Crystals of space group R-3m compared by minimum direct gaps

Here we compare 12 crystals of space group R-3m by their minimum direct gaps. The values are not measured but calculated, with HSE06 in VASP. Before these calculations, the structures were relaxed with r2SCAN. The column for mean atomic mass is included for comparison. It is fixed by the formula rather than obtained from the calculations.

```
crystal     minimum direct gap (eV)  mean atomic mass (u)
CsBiTe2                       1.794                149.27
Ba2SeS                        3.163                 96.42
K2LiLuCl6                     6.439                 47.28
Cs3K2AgSb2                    1.943                103.54
Rb2CdSeSO6                    5.133                 44.58
HfTiO4                        3.332                 48.39
Ca2SeS                        4.000                 47.80
GaP                           1.980                 50.35
Cs2O                          2.525                 93.94
MgHgO2                        3.641                 64.22
Sr2SeS                        3.781                 71.57
Sr3Ta2O8                      5.770                 57.90
```

Of all the crystals listed, K2LiLuCl6 has the largest minimum direct gap (6.439 eV) and CsBiTe2 the smallest (1.794 eV). As a rule, though not always, the crystals whose mean atomic mass is higher are those whose minimum direct gap is smaller. An exception is Sr2SeS: its mean atomic mass is higher than that of GaP (71.57 u against 50.35 u), yet its minimum direct gap is larger (3.781 eV against 1.980 eV). Along Ca2SeS 4.000 eV, Sr2SeS 3.781 eV, Ba2SeS 3.163 eV, where one element moves down its group while the rest stay the same, the minimum direct gap decreases step by step. A similar mean atomic mass does not mean a similar minimum direct gap. For K2LiLuCl6 the values are 47.28 u and 6.439 eV, for Ca2SeS they are 47.80 u and 4.000 eV. The 3 crystals that contain caesium have a mean minimum direct gap of 2.087 eV, the others one of 4.138 eV.